### Computed minimum optical phonon frequency, Debye temperature and elastic constant C12 for crystals of space group P-43m

Calculations with PET-MAD-S 1.6 in UPET gave the minimum optical phonon frequency, Debye temperature and elastic constant C12 of 10 crystals of space group P-43m, which are collected in the table below.

```
crystal      min. optical phonon at Γ (cm⁻¹)  elastic Debye temperature (K)  C12 (GPa)
Rb4SnS4                                   50                          192.9        6.7
Cs4SnS4                                   43                          151.5        7.9
K4SnS4                                    66                          227.0        9.8
Al4SbAs3                                  87                          351.5       45.0
Al4AsP3                                  126                          487.8       56.0
Cu4SnP4                                   57                          249.7       78.3
GaB3P4                                   195                          782.7       83.5
Ti4GeC3                                  117                          302.1      113.1
B4PN3                                    510                         1493.8      124.9
Hf4PdPt3Ge4                               88                          266.0      127.2
```

Of the crystals in the table, B4PN3 had the highest Debye temperature, at 1493.8 K, and Cs4SnS4 the lowest, at 151.5 K. On the whole, where the minimum optical phonon frequency was higher, the Debye temperature was higher too. One exception was K4SnS4, whose minimum optical phonon frequency of 66 cm⁻¹ was higher than the 57 cm⁻¹ of Cu4SnP4, while its Debye temperature, 227.0 K, was lower than that of Cu4SnP4, 249.7 K. The 4 crystals that contain phosphorus had a mean Debye temperature of 753.5 K, compared with 248.5 K for the others. Each step down the group in the series K4SnS4 227.0 K, Rb4SnS4 192.9 K, Cs4SnS4 151.5 K brought a decrease in the Debye temperature.